For 9 crystals of four elements, the table reports the formation energy, volume per atom and density. These are calculated values: MACE was used with MACE-MPA-0+D3(BJ) throughout. The column with the mean atomic mass is derived from the formula of each crystal rather than calculated.

| crystal | mean atomic mass (u) | formation energy (eV/atom) | volume per atom (Å³) | density (g/cm³) |
|---|---|---|---|---|
| BaSrHf2O6 (R3m) | 67.79 | -3.61 | 14.31 | 7.87 |
| KLaHf2O6 (Amm2) | 63.10 | -3.54 | 13.86 | 7.56 |
| Sb3AsTe5S (R3m) | 111.03 | -0.13 | 28.71 | 6.42 |
| LaAl2BiO6 (P-3m1) | 49.78 | -2.73 | 13.13 | 6.30 |
| Sr3HfTi2O9 (P4/mmm) | 45.41 | -3.45 | 12.72 | 5.93 |
| Sr2ZrSnO6 (Pmm2) | 48.12 | -2.95 | 14.07 | 5.68 |
| InCuI2Br2 (P2/m) | 98.66 | -0.74 | 29.55 | 5.54 |
| CaAgPO4 (Cmcm) | 34.70 | -2.40 | 13.00 | 4.43 |
| Mg3Zn2CdS6 (P3m1) | 42.37 | -1.13 | 21.86 | 3.22 |

InCuI2Br2 has the largest volume per atom in this set, 29.55 Å³, while Sr3HfTi2O9 has the smallest, 12.72 Å³. Crystals with a higher mean atomic mass mostly have a larger volume per atom as well, though not in every case. KLaHf2O6 and Mg3Zn2CdS6 go against this tendency. The mean atomic mass of KLaHf2O6 (63.10 u) is higher than that of Mg3Zn2CdS6 (42.37 u), yet its volume per atom (13.86 Å³) is smaller than the volume per atom of Mg3Zn2CdS6 (21.86 Å³). For the 6 crystals in the table that contain oxygen, the volume per atom averages 13.52 Å³, while the remaining crystals average 26.71 Å³.